## Results for crystals of three elements: minimum direct gaps

Collected below are the minimum direct gaps of 10 crystals of three elements, obtained from GLLB-SC calculations carried out with GPAW. The structures used here are those obtained from a preceding relaxation with LDA. As for the mean atomic mass, it follows from the formula alone and is not a product of the calculations.

| crystal | structure | mean atomic mass (u) | minimum direct gap (eV) |
|---|---|---|---|
| CaTiO3 | P4mm | 27 | 4.93 |
| NaYF4 | R-3m | 31 | 12.57 |
| NaNbO3 | R3c | 33 | 5.07 |
| NaNbO3 | Pna2_1 | 33 | 4.73 |
| ZrTiO4 | Cmmm | 34 | 4.53 |
| Ca4P2O | I4/mmm | 34 | 3.02 |
| HfTi3O8 | C222 | 38 | 4.56 |
| K2TeCl6 | Fm-3m | 46 | 3.83 |
| ScIn5N6 | P31m | 59 | 1.69 |
| TiPtGe | half-Heusler | 105 | 2.41 |

At the upper end of the minimum direct gap values stands NaYF4 with 12.57 eV. The lower end is held by ScIn5N6, with 1.69 eV. The table shows a general tendency for the mean atomic mass to decrease with increasing minimum direct gap, even if individual crystals depart from it. The tendency is not without exceptions. Thus HfTi3O8 has a larger minimum direct gap than Ca4P2O (4.56 eV against 3.02 eV), yet its mean atomic mass is higher: 38 u compared with 34 u.